For 8 crystals of space group C2/m, the density and mean nearest-neighbour distance given below were calculated with PBE in VASP. The mean atomic mass is not a calculated result but follows directly from the chemical formula.

| crystal | density (g/cm³) | mean atomic mass (u) | mean nearest-neighbour distance (Å) |
|---|---|---|---|
| CrPdO2 | 7.0 | 48 | 1.99 |
| Sc5Al2N7 | 4.2 | 27 | 2.14 |
| Fe3Ni2 | 8.3 | 57 | 2.44 |
| Zr2HfWS8 | 5.0 | 67 | 2.49 |
| Zr2TiSnS8 | 3.6 | 50 | 2.51 |
| HfZnTl2S4 | 6.8 | 98 | 2.64 |
| CuAuSn2 | 9.6 | 124 | 2.73 |
| Li2AgBr3 | 4.4 | 60 | 2.78 |

Crystals with a larger mean nearest-neighbour distance tend to have a higher mean atomic mass as well. The trend does not hold for Li2AgBr3 relative to HfZnTl2S4. The mean nearest-neighbour distance is larger for Li2AgBr3 (2.78 Å) than for HfZnTl2S4 (2.64 Å), while the mean atomic mass is lower for Li2AgBr3 (60 u) than for HfZnTl2S4 (98 u). No crystal in the table exceeds Li2AgBr3 in mean nearest-neighbour distance, at 2.78 Å, and none falls below CrPdO2, at 1.99 Å.